## Oxygen vacancies: maximum shift of a host atom and defect formation energy

Below are the maximum shift of a host atom and defect formation energy of 9 oxygen vacancies. The calculations used MACE-MPA-0 as implemented in MACE 0.3.16.

| crystal | crystal structure | defect | max. shift of a host atom (Å) | defect formation energy (eV) |
|---|---|---|---|---|
| Ba2ZrTaO6 | P4/mmm | O vacancy (next to 2 Zr), cell of 29 atoms | 0.119 | 6.56 |
| La5YO9 | Cm | O vacancy (site 9 of 9), cell of 29 atoms | 0.124 | 6.15 |
| LiYO2 | P2_1/c | O vacancy (4-fold site), cell of 31 atoms | 0.255 | 6.47 |
| SiO2 | C2 | O vacancy (site 5 of 8), cell of 23 atoms | 0.302 | 6.20 |
| MgAl4CuO8 | F-43m | O vacancy (next to 3 Al and 1 Mg), cell of 27 atoms | 0.311 | 6.12 |
| AlInO3 | R32 | O vacancy (2-fold site), cell of 39 atoms | 0.326 | 5.49 |
| BaTiO3 | Pm | O vacancy (next to 1 Ti), cell of 29 atoms | 0.396 | 4.86 |
| Sr2TiRuO6 | P4/mmm | O vacancy (next to 2 Ru), cell of 29 atoms | 0.454 | 3.38 |
| Si2GeSnO8 | Cmmm | O vacancy (next to 1 O, 2 Si and 1 Sn), cell of 23 atoms | 0.847 | 3.84 |

- Of all entries, the O vacancy in Ba2ZrTaO6 has the highest defect formation energy (6.56 eV) and the O vacancy in Sr2TiRuO6 the lowest defect formation energy (3.38 eV).
- Compared pair by pair, the crystal whose defect formation energy is higher usually has the smaller maximum shift of a host atom.
- The O vacancy in LiYO2 and the O vacancy in La5YO9 run counter to this tendency. The defect formation energy of the O vacancy in LiYO2 (6.47 eV) exceeds that of the O vacancy in La5YO9 (6.15 eV), whereas the maximum shift of a host atom of the O vacancy in LiYO2 (0.255 Å) is larger than that of the O vacancy in La5YO9 (0.124 Å).

Each defect is neutral, and its energy is taken relative to the pure elements, with which atoms are exchanged.